# Calculated minimum direct gap, ionisation energy and electron affinity of films that contain calcium

We calculated the minimum direct gap, ionisation energy and electron affinity of 6 films that contain calcium. The calculations used LDA and were run in CP2K. All structures come from an earlier relaxation with PBEsol.

| crystal | crystal structure | film | minimum direct gap (eV) | ionisation energy (eV) | electron affinity (eV) |
|---|---|---|---|---|---|
| Rb2CaH4(001) | I4/mmm | 14.6 Å | 2.8 | 4.28 | 1.52 |
| CaMgO4(001) | P2_1/c | 7.7 Å | 3.0 | 4.77 | 1.85 |
| Ca2Y2As2C(11-20) | P-6m2 | 4.2 Å | 0.3 | 3.18 | 3.01 |
| Ca2SbCl(11-20) | P3m1 | 11.4 Å | 1.1 | 4.12 | 3.02 |
| CaAgSb(010) | Pnma | 4.6 Å | 0.5 | 4.22 | 3.73 |
| CaZrS3(010) | Pnma | 3.7 Å | 2.1 | 6.39 | 4.35 |

- The minimum direct gap is largest for CaMgO4(001) (3.0 eV) and smallest for Ca2Y2As2C(11-20) (0.3 eV).
- The ionisation energy and the minimum direct gap tend to rise together. A higher ionisation energy usually comes with a larger minimum direct gap.
- CaAgSb(010) and Ca2SbCl(11-20) go against this. CaAgSb(010) has a higher ionisation energy (4.22 eV against 4.12 eV), yet its minimum direct gap is smaller (0.5 eV against 1.1 eV).
- Rb2CaH4(001) and CaAgSb(010) are close in ionisation energy, at 4.28 eV and 4.22 eV. In minimum direct gap they are far apart, at 2.8 eV and 0.5 eV.